Summary of mean nearest-neighbour distance, density and formation energy for crystals that contain tantalum

This memo covers 13 crystals that contain tantalum. Their mean nearest-neighbour distance, density and formation energy were calculated with SevenNet 0.13.0 using SevenNet-0, and the results are tabulated below.

| crystal | structure | mean nearest-neighbour distance (Å) | density (g/cm³) | formation energy (eV/atom) |
|---|---|---|---|---|
| TaN | NiAs type | 2.2429 | 14.81 | -0.972 |
| TaMoN2 | Imm2 | 2.2221 | 11.72 | -0.658 |
| TaWCN | Pmm2 | 2.2126 | 14.69 | -0.307 |
| ScTaPb2O6 | Fm-3m | 2.1907 | 8.84 | -2.388 |
| Ta4CN3 | Cmmm | 2.1811 | 14.70 | -0.894 |
| Sr2HfTaO6 | I4/m | 2.1709 | 7.64 | -3.128 |
| Sr2ZrTaO6 | I4/m | 2.1684 | 6.48 | -3.070 |
| TiTaN2 | P4/mmm | 2.1653 | 10.40 | -1.395 |
| Sr2TaGaO6 | I4/m | 2.1283 | 6.85 | -2.795 |
| TaW2N3 | Immm | 2.1068 | 15.63 | -0.375 |
| TaV3N4 | Pmm2 | 2.1066 | 8.49 | -0.992 |
| Ta2Sn2O7 | Fd-3m | 2.0966 | 7.63 | -2.254 |
| HfTa2NbO8 | Pmmm | 2.0440 | 8.55 | -2.799 |

The highest formation energy belongs to TaWCN (-0.307 eV/atom) and the lowest to Sr2HfTaO6 (-3.128 eV/atom). Crystals whose density is higher mostly show a higher formation energy as well.

Compare HfTa2NbO8 with Ta2Sn2O7: density 8.55 g/cm³ against 7.63 g/cm³, formation energy -2.799 eV/atom against -2.254 eV/atom. Here the higher density comes with a lower formation energy, contrary to the tendency. Splitting the table, the 6 crystals that contain oxygen give a mean formation energy of -2.739 eV/atom and the others -0.799 eV/atom. TaV3N4 and HfTa2NbO8 are almost level on density, at 8.49 g/cm³ and 8.55 g/cm³, yet the formation energy is -0.992 eV/atom for the one and -2.799 eV/atom for the other.

It should be borne in mind that some of these crystals exist only on paper, and the calculations do not establish whether all of them can be made.